The formation energy and minimum direct gap of crystals of four elements

For 16 crystals of four elements, the formation energy and minimum direct gap were calculated with PBEsol using VASP 6.6.1, and the results are collected in the following table. The mean atomic mass follows from the chemical formula alone and is not a result of the calculations.

| crystal | structure | mean atomic mass (u) | formation energy (eV/atom) | minimum direct gap (eV) |
|---|---|---|---|---|
| SrCuBiS3 | Cmcm | 76.05 | -0.9499 | 1.6 |
| Zr2HfTiO8 | P-4m2 | 44.73 | -3.4088 | 2.3 |
| Mg4Te2SeS | Cm | 57.93 | -1.0258 | 1.5 |
| MgZnSi2N4 | Pc | 25.24 | -1.1298 | 4.0 |
| SrAgPO4 | Cmcm | 41.49 | -2.2303 | 2.7 |
| Mg2ScSe3F | P-6m2 | 49.93 | -1.8030 | 1.5 |
| Ga5InAs4P2 | Pm | 68.76 | -0.3024 | 0.5 |
| NaHf2BiO6 | P4mm | 68.49 | -2.7297 | 2.8 |
| Sr3ZrHfO7 | I4mm | 53.71 | -3.3256 | 3.4 |
| ScGa3In2N6 | P31m | 47.32 | -0.5422 | 1.5 |
| BeAg2SnS4 | I-42m | 58.96 | -0.4234 | 0.3 |
| GaBPN | Pmc2_1 | 31.38 | -0.3763 | 0.5 |
| HfSi2PbO8 | I-4m2 | 47.49 | -2.5586 | 1.4 |
| Ga2B2PN3 | P3m1 | 29.26 | -0.4647 | 0.8 |
| Y2ZrHfO7 | Cm | 50.87 | -3.5632 | 4.5 |
| MgAl4PbO8 | F-43m | 33.39 | -2.6453 | 2.9 |

Of all the entries, Ga5InAs4P2 reaches the highest formation energy and Y2ZrHfO7 the lowest formation energy, at -0.3024 eV/atom and -3.5632 eV/atom respectively. On the whole, a higher formation energy goes with a smaller minimum direct gap in this table.

For MgZnSi2N4 and Zr2HfTiO8 the tendency does not hold. With -1.1298 eV/atom, the formation energy of MgZnSi2N4 is higher than the -3.4088 eV/atom of Zr2HfTiO8, yet its minimum direct gap, 4.0 eV, is larger than 2.3 eV. Another counterexample is provided by SrCuBiS3 and HfSi2PbO8. With -0.9499 eV/atom, SrCuBiS3 has a higher formation energy than HfSi2PbO8, which has -2.5586 eV/atom, but the minimum direct gap of SrCuBiS3, 1.6 eV, is larger than that of HfSi2PbO8, 1.4 eV. Calculations of this kind do not show whether all of these crystals can be made, and some of them exist only on paper.